**Crystals of space group P-6m2: calculated volume per atom, effective electron mass, effective hole mass and elastic constant C11**

Using Quantum ESPRESSO 7.5 with PBEsol, I calculated the volume per atom, effective electron mass, effective hole mass and elastic constant C11 of 12 crystals of space group P-6m2, as listed below.

| crystal | volume per atom (Å³) | electron mass (mₑ) | hole mass (mₑ) | C11 (GPa) |
|---|---|---|---|---|
| SiC | 10.899 | 0.4 | 0.55 | 475.44 |
| AlGaIn2O6 | 11.206 | 0.2 | 1.80 | 288.64 |
| Y2ScAlO6 | 12.511 | 0.9 | 1.40 | 259.71 |
| MgZnO2 | 11.171 | 0.2 | 1.01 | 195.92 |
| Ca3SeS2 | 23.473 | 0.6 | 0.67 | 101.15 |
| Y2Se2S | 28.919 | 0.8 | 0.28 | 92.31 |
| Ca3Te2Se | 29.445 | 0.5 | 0.43 | 72.08 |
| Ba3SeS2 | 32.915 | 0.6 | 1.69 | 66.56 |
| Sr3Te2Se | 34.127 | 0.5 | 0.53 | 60.64 |
| Ba3Te2Se | 39.623 | 0.5 | 0.42 | 50.42 |
| KSr2AsCl2 | 30.716 | 0.3 | 0.94 | 50.25 |
| KSr2AsBr2 | 33.091 | 0.2 | 0.98 | 46.26 |

In terms of elastic constant C11, SiC was at the top with 475.44 GPa and KSr2AsBr2 at the bottom with 46.26 GPa. The elastic constant C11 and the volume per atom tended to move in opposite directions: where the elastic constant C11 was higher, the volume per atom was mostly smaller. Sr3Te2Se and KSr2AsCl2 did not fit this. The elastic constant C11 of Sr3Te2Se was higher (60.64 GPa against 50.25 GPa), but its volume per atom was larger, 34.127 Å³ against 30.716 Å³. Another exception was Ba3Te2Se. Its elastic constant C11 of 50.42 GPa was higher than the 46.26 GPa of KSr2AsBr2, but its volume per atom, 39.623 Å³, was larger than the 33.091 Å³ of KSr2AsBr2. With only one element replaced by the next one down its group, the elastic constant C11 went down each time (Ca3Te2Se 72.08 GPa, Sr3Te2Se 60.64 GPa, Ba3Te2Se 50.42 GPa).